## Crystals of space group Imma: volume per atom and density

For 16 crystals of space group Imma, we calculated the volume per atom and density with PBE as implemented in Quantum ESPRESSO 7.5.

```
crystal    volume per atom (Å³)  density (g/cm³)
In2CO                     13.86             7.72
TaNbAl4                   16.26             6.50
ScZnGaO4                  11.49             5.04
AlInCdO4                  12.51             6.04
FeCo                      11.47             8.31
YAlO3                     10.42             5.22
ScFeRh                    15.52             7.26
In2SiGeO7                 10.38             6.44
BaZrO3                    15.15             6.06
BaSrI2F2                  31.25             4.58
SrAg2                     26.29             6.39
CsPd2F5                   18.36             4.98
HfNbC2                    11.86            10.34
BaPbO3                    16.43             7.93
Li2PdP2O7                 13.11             3.11
ZrTaAl4                   17.14             6.14
```

The volume per atom is largest for BaSrI2F2 and smallest for In2SiGeO7. For these crystals, knowing the volume per atom says little about the density. The density of a crystal is its mean atomic mass divided by its volume per atom. When the mass is given in u and the volume in Å³, a factor of 1.6605 converts the result to g/cm³. A mean volume per atom of 20.94 Å³ is found for the 3 crystals that contain barium, while the other crystals average 14.51 Å³. A similar volume per atom does not guarantee a similar density. ScZnGaO4 and FeCo have a volume per atom of 11.49 Å³ and 11.47 Å³ but a density of 5.04 g/cm³ and 8.31 g/cm³.

PBE usually gives volumes slightly larger than measured ones. The calculated densities are therefore slightly too low.